In the table, 14 crystals that contain ruthenium are listed together with their elastic constant C11, minimum optical phonon frequency and elastic constant C33, obtained from PET-OMat-S calculations performed in UPET.

```
crystal,C11 (GPa),min. optical phonon at Γ (cm⁻¹),C33 (GPa)
Cu5Ru (R-3m),271.4,-80.4,288
ThRu2Ge2 (I4/mmm),242.8,81.0,229
AlRhRu (I4mm),311.9,124.6,227
NbGa2Ru (I-4m2),186.3,98.3,208
CoNiRu2 (P3m1),407.5,121.9,411
AlCoCuRu (P4mm),192.4,168.6,230
Al2RuBiO6 (R3),307.5,126.8,240
CoRuSi2Ge2 (R-3m),176.4,98.2,199
Al4Ir2Ru2Mo (P3m1),200.3,53.5,205
RuW7 (P-4m2),516.9,90.1,516
BaRu2Sb2S (P4/mmm),160.1,-207.6,75
TiVMnRu (P4mm),402.4,152.4,400
Ru4AsP (P4mm),311.2,104.0,493
CuRu7 (P4/mmm),423.8,-210.6,356
```

The elastic constants C33 roughly follow the elastic constants C11, with the higher elastic constants C33 found mostly among the crystals of higher elastic constant C11. A counterexample is AlRhRu, whose elastic constant C11 (311.9 GPa) is higher than that of Cu5Ru (271.4 GPa) but whose elastic constant C33 (227 GPa) is lower than the value for Cu5Ru (288 GPa). A negative entry in the phonon frequency table is to be read as an imaginary frequency, which shows that the structure is unstable in this form.